The table below gathers 13 point defects in crystals that contain sulfur and gives their maximum shift of a host atom, defect formation energy and density of states near the Fermi level, all calculated with PBE+D3(BJ) in the unnamed code.

| crystal | crystal structure | defect | max. shift of a host atom (Å) | defect formation energy (eV) | DOS within 0.4 eV of the Fermi level (states/eV per atom) |
|---|---|---|---|---|---|
| Pt2Se3S | P-3m1 | S interstitial, cell of 37 atoms | 1.172 | 1.502 | 0.24 |
| Zr2TeS3 | P3m1 | S vacancy (site 1 of 3), cell of 23 atoms | 1.045 | 2.117 | 0.45 |
| NbPtSe3S | P3m1 | S interstitial, cell of 25 atoms | 1.044 | 1.014 | 0.34 |
| NbMoS4 | P-6m2 | Mo vacancy, +3% biaxial strain in the (0001) plane, cell of 23 atoms | 0.657 | 5.807 | 0.55 |
| TaSnS4 | P2/m | Sn interstitial, cell of 25 atoms | 0.552 | 0.302 | 0.32 |
| HfTeS | P3m1 | Te vacancy (site 4 of 4), cell of 35 atoms | 0.340 | 2.634 | 0.36 |
| TaWS4 | Cm | Ta interstitial, cell of 37 atoms | 0.181 | −1.817 | 0.13 |
| Pt3Se4S2 | P-3m1 | Pt-on-Se antisite (site 2 of 2), cell of 36 atoms | 0.146 | 0.994 | 0.21 |
| TaWSe3S | P3m1 | Cu interstitial, cell of 25 atoms | 0.119 | 0.595 | 0.28 |
| Nb2W2Se7S | P3m1 | W-on-Nb antisite (site 1 of 2), cell of 48 atoms | 0.073 | 0.753 | 0.35 |
| TaMoS4 | P-6m2 | Ta vacancy, +1% biaxial strain in the (0001) plane, cell of 23 atoms | 0.072 | 5.616 | 0.29 |
| Hf2TeSe2S | P3m1 | Se-on-Te antisite, cell of 24 atoms | 0.041 | −0.770 | 0.16 |
| ZrTi2Se5S | P3m1 | S-on-Se antisite (site 4 of 5), cell of 36 atoms | 0.041 | −0.413 | 0.26 |

There is a general trend linking the two properties. Crystals whose defect formation energy is higher mostly have a density of states near the Fermi level that is higher too. Not every crystal follows suit. Although the S interstitial in Pt2Se3S exceeds the Sn interstitial in TaSnS4 in defect formation energy, with 1.502 eV against 0.302 eV, its density of states near the Fermi level of 0.24 states/eV per atom is lower than that of the Sn interstitial in TaSnS4, which is 0.32 states/eV per atom. Each defect is neutral, and its energy is given for atoms traded with the pure elements.